Table of degree of spin polarisation near the Fermi level and Fermi velocity for crystals of two elements

Values of degree of spin polarisation near the Fermi level and Fermi velocity are given for 9 crystals of two elements. All were calculated with LAK in VASP. Lattice parameters and atomic positions come from an earlier relaxation with PBEsol.

| crystal | structure | degree of spin polarisation (%) | mean Fermi velocity (×10⁵ m/s) |
|---|---|---|---|
| Fe3Co | R-3m | 28 | 6.518 |
| CoCu3 | R-3m | 32 | 6.372 |
| FePt | P4/mmm | 53 | 5.871 |
| CoCu | C2/m | 52 | 4.147 |
| CoPd | R-3m | 76 | 3.977 |
| FeCo | R-3m | 68 | 3.784 |
| Ni2Pt | P-3m1 | 72 | 3.538 |
| Fe2Pt | P-3m1 | 67 | 3.455 |
| FeNi3 | C2/m | 69 | 3.443 |

- A higher degree of spin polarisation near the Fermi level mostly goes with a lower Fermi velocity in this set.
- An exception is CoPd: its degree of spin polarisation near the Fermi level is higher than that of Fe2Pt (76 % against 67 %), but its Fermi velocity is higher (3.977 ×10⁵ m/s against 3.455 ×10⁵ m/s).
- The degree of spin polarisation near the Fermi level is highest for CoPd (76 %) and lowest for Fe3Co (28 %).